# Calculated maximum shift of a host atom, defect formation energy and outward shift of the neighbours for point defects in crystals that contain oxygen

The following table gives the maximum shift of a host atom, defect formation energy and outward shift of the neighbours of 11 point defects in crystals that contain oxygen. The values are results of PBEsol calculations carried out in VASP.

| crystal | crystal structure | defect | max. shift of a host atom (Å) | defect formation energy (eV) | mean outward shift of neighbours (Å) |
|---|---|---|---|---|---|
| InGaZnO4 | R3m | Zn vacancy, cell of 27 atoms | 0.184 | 6.059 | 0.157 |
| Ba2TiTaO6 | P4/mmm | O vacancy (next to 2 Ta), cell of 29 atoms | 0.038 | 6.748 | 0.004 |
| MgZnAl4O8 | F-43m | O vacancy (next to 3 Al and 1 Zn), cell of 27 atoms | 0.455 | 5.860 | -0.090 |
| Sc2CdO4 | spinel | Sc-on-Cd antisite, cell of 28 atoms | 0.158 | -3.624 | -0.157 |
| GaAgO2 | R-3m | Ag-on-Ga antisite, cell of 28 atoms | 0.153 | 5.729 | 0.151 |
| BiSbO4 | Cmmm | O vacancy (2-fold site), cell of 23 atoms | 0.448 | 2.609 | 0.141 |
| Sr2CaTa3O9 | P4/mmm | Ta vacancy (site 1 of 2), cell of 29 atoms | 0.377 | 1.420 | 0.096 |
| Al2SiO5 | P-1 | O vacancy (site 3 of 10), cell of 31 atoms | 0.215 | 6.020 | -0.206 |
| RbNaH2O2 | Pm | O vacancy (6-fold site), cell of 35 atoms | 1.073 | 3.692 | -1.070 |
| Cd2SnO4 | Pbam | O vacancy (1-fold site), cell of 27 atoms | 0.079 | 3.387 | -0.078 |
| MgNi4O8 | R-3m | Ni vacancy (site 2 of 2), cell of 25 atoms | 0.068 | 4.288 | 0.065 |

The O vacancy in Ba2TiTaO6 shows the highest defect formation energy in the table (6.748 eV), the Sc-on-Cd antisite in Sc2CdO4 the lowest (-3.624 eV). No clear relation between the maximum shift of a host atom and the defect formation energy appears in this table.

Each defect is neutral, and its energy is referred to the pure elements as the source or sink of atoms.